# Table of crystals that contain cadmium with band gaps

For 10 crystals that contain cadmium I ran LDA calculations in SIESTA. The table gives the resulting band gaps. I relaxed all crystal structures with r2SCAN before these calculations. The mean atomic mass is not computed. I derived it from the formula.

\begin{tabular}{lrrr}
\hline
crystal & structure & band gap (eV) & mean atomic mass (u) \\
\hline
CdSnTeS & R3m & 0.00 & 98 \\
GaCd2AgO4 & I-42m & 0.00 & 58 \\
Cd5TeSeS3 & R3m & 0.00 & 86 \\
Cd3P2 & Pn-3m & 0.00 & 80 \\
Zn3Cd3Te4S2 & Pm & 0.15 & 92 \\
ZnCd3HgSe5 & Cm & 0.15 & 100 \\
MgCd3O4 & Amm2 & 0.30 & 53 \\
CdRh2O4 & spinel & 0.67 & 55 \\
ZnIn4CdO8 & F-43m & 1.05 & 55 \\
CdAl2O4 & spinel & 2.77 & 33 \\
\hline
\end{tabular}

Where the band gap is larger, the mean atomic mass is mostly lower. One exception: Zn3Cd3Te4S2 has a larger band gap than GaCd2AgO4, 0.15 eV against 0.00 eV, but its mean atomic mass is higher, 92 u against 58 u. ZnCd3HgSe5 and Cd5TeSeS3 break the tendency too. ZnCd3HgSe5 has the larger band gap (0.15 eV against 0.00 eV), yet its mean atomic mass is higher (100 u against 86 u). The 5 crystals that contain oxygen have a mean band gap of 0.96 eV. The others average 0.06 eV.